### Calculated volume per atom and density of crystals of three elements

The table lists the volume per atom and density of 16 crystals of three elements, calculated with TM in VASP 6.6.1.

| crystal | volume per atom (Å³) | density (g/cm³) |
|---|---|---|
| ZnPbTe2 (P-4m2) | 35.991 | 6.09 |
| Hg4TeSe3 (Cmmm) | 24.233 | 9.99 |
| CaZn5Te6 (P-31m) | 24.219 | 6.47 |
| Sr3Ga2S6 (I4/mmm) | 23.567 | 3.81 |
| Sc2AsTe (R-3m) | 22.437 | 5.41 |
| InNiSn (half-Heusler) | 19.110 | 8.46 |
| YCuO2 (P6_3/mmc) | 15.325 | 5.00 |
| PdPtSi (half-Heusler) | 15.164 | 12.03 |
| W6Si2Ge (P-62m) | 14.789 | 15.37 |
| MoSiGe (F222) | 14.038 | 7.75 |
| SmAuO3 (cubic perovskite) | 13.575 | 9.67 |
| Ti7TaC4 (R3m) | 13.267 | 5.88 |
| TaInO4 (P2/c) | 12.212 | 8.15 |
| ZrNbN2 (P4/mmm) | 11.332 | 7.77 |
| MgWO4 (P2/c) | 10.959 | 6.87 |
| AlB2N3 (Imm2) | 7.243 | 3.46 |

Of the crystals listed, W6Si2Ge has the highest density, at 15.37 g/cm³, and AlB2N3 the lowest density, at 3.46 g/cm³. No evident pattern links the density to the volume per atom among these crystals.

The density of a crystal follows from its mean atomic mass in u divided by its volume per atom in Å³, times 1.6605 for a result in g/cm³. Among the crystals, 3 contain silicon. Their mean density is 11.72 g/cm³, that of the others 6.69 g/cm³.